Table of band gap and effective electron mass for crystals that contain nitrogen

I calculated band gap and effective electron mass for 8 crystals that contain nitrogen with MS2, using GPAW. The results are collected in the table below. Before these calculations, I had relaxed the crystal structures with PBEsol. The mean atomic mass is given by the formula and was not part of the calculations.

```
crystal            band gap (eV)  mean atomic mass (u)  electron mass (mₑ)
AlIn3N4 (P-43m)            0.524                 53.43               0.073
YScAlN3 (P3m1)             0.603                 33.81               0.297
YAlN2 (P-4m2)              1.023                 35.98               0.276
ScInN2 (P3m1)              1.476                 46.95               0.193
Al5C3N (P6_3/mmc)          1.681                 20.55               0.350
ScAlGaN3 (P3m1)            1.700                 30.61               0.477
YAlN2 (P3m1)               1.968                 35.98               0.248
GaAlN2 (P3m1)              3.086                 31.18               0.226
```

The largest value of effective electron mass in this set, 0.477 mₑ, is that of ScAlGaN3. The smallest, 0.073 mₑ, is that of AlIn3N4. On the whole, a higher mean atomic mass goes with a smaller effective electron mass in this table. YAlN2 (P-4m2) and GaAlN2 are an exception. YAlN2 (P-4m2) has the higher mean atomic mass (35.98 u against 31.18 u). Yet its effective electron mass is larger, at 0.276 mₑ against 0.226 mₑ. With mean atomic masses of 30.61 u and 31.18 u, ScAlGaN3 and GaAlN2 are nearly alike in this respect, but not in effective electron mass, which is 0.477 mₑ and 0.226 mₑ.